Quantum ESPRESSO 7.5 calculations at the PBE level gave the defect formation energy and outward shift of the neighbours of 9 point defects in crystals that contain aluminium shown in the table.

\begin{tabular}{lrrrr}
\hline
crystal & crystal structure & defect & defect formation energy (eV) & mean outward shift of neighbours (Å) \\
\hline
Sc2Al3In3N8 & Cmm2 & Al vacancy (site 2 of 2), cell of 31 atoms & 8.79 & 0.481 \\
Al3Ga2InN6 & P3m1 & Al vacancy (site 2 of 3), cell of 35 atoms & 8.29 & 0.357 \\
AlInO3 & R3c & In vacancy, cell of 39 atoms & 7.68 & 0.140 \\
InAlN2 & R3m & N vacancy (next to 3 Al and 1 In), cell of 27 atoms & 3.40 & 0.107 \\
Ba2NbAlO6 & P4/mmm & O vacancy (next to 2 Nb), cell of 29 atoms & 5.53 & 0.081 \\
ZrAl3 & I4/mmm & Al-on-Zr antisite, cell of 36 atoms & 0.70 & 0.002 \\
V3Al & Pm-3n & Al vacancy, cell of 31 atoms & 3.10 & -0.002 \\
Ti6AlTlN2 & Fm-3m & Tl vacancy, cell of 39 atoms & 1.74 & -0.015 \\
AlIn2P3 & P3m1 & P vacancy (next to 3 Al and 1 In), cell of 23 atoms & 3.37 & -0.088 \\
\hline
\end{tabular}

Crystals with a larger outward shift of the neighbours mostly also have a higher defect formation energy. This does not hold for the Al-on-Zr antisite in ZrAl3 and the P vacancy in AlIn2P3: the Al-on-Zr antisite in ZrAl3 has the larger outward shift of the neighbours of the two, 0.002 Å compared with -0.088 Å, while its defect formation energy of 0.70 eV is lower than the 3.37 eV of the P vacancy in AlIn2P3. Averaged over the 4 crystals that contain nitrogen, the outward shift of the neighbours is 0.232 Å, compared with 0.027 Å for the remaining crystals. The largest outward shift of the neighbours in the table is that of the Al vacancy in Sc2Al3In3N8, 0.481 Å, and the smallest is that of the P vacancy in AlIn2P3, -0.088 Å. All defects are taken as neutral. Their energies refer to atoms exchanged with the pure elements.